# Calculated density and volume per atom for a set of crystals that contain carbon

For 10 crystals that contain carbon, the density and volume per atom listed in the table are results of calculations carried out with VASP at the PBE level.

| crystal | density (g/cm³) | volume per atom (Å³) |
|---|---|---|
| Si3GeC2 (I-4m2) | 3.741 | 13.384 |
| Nb8C7N (P-3m1) | 7.818 | 11.169 |
| Ti2Ta2NbC5 (R3m) | 9.347 | 10.848 |
| LiHgB2C2 (P-3m1) | 6.469 | 10.831 |
| Ti6CN5 (P-3m1) | 5.274 | 9.688 |
| HfWC2 (P-6m2) | 12.047 | 13.314 |
| NbVCN (Pmm2) | 6.884 | 10.243 |
| HfTaAlC (P6_3mc) | 10.713 | 15.440 |
| Si11C (Cm) | 2.399 | 18.509 |
| ZrNb2CN2 (P-3m1) | 7.697 | 11.401 |

The volume per atom spans the range from 9.688 Å³ for Ti6CN5 to 18.509 Å³ for Si11C. No consistent connection between the density and the volume per atom emerges from these data. Throughout, density is obtained as the mean atomic mass over the volume per atom, where a mass in u divided by a volume in Å³ is converted to g/cm³ by the factor 1.6605. Averaged over the 4 crystals that contain nitrogen, the volume per atom is 10.625 Å³, while the other crystals average 13.721 Å³.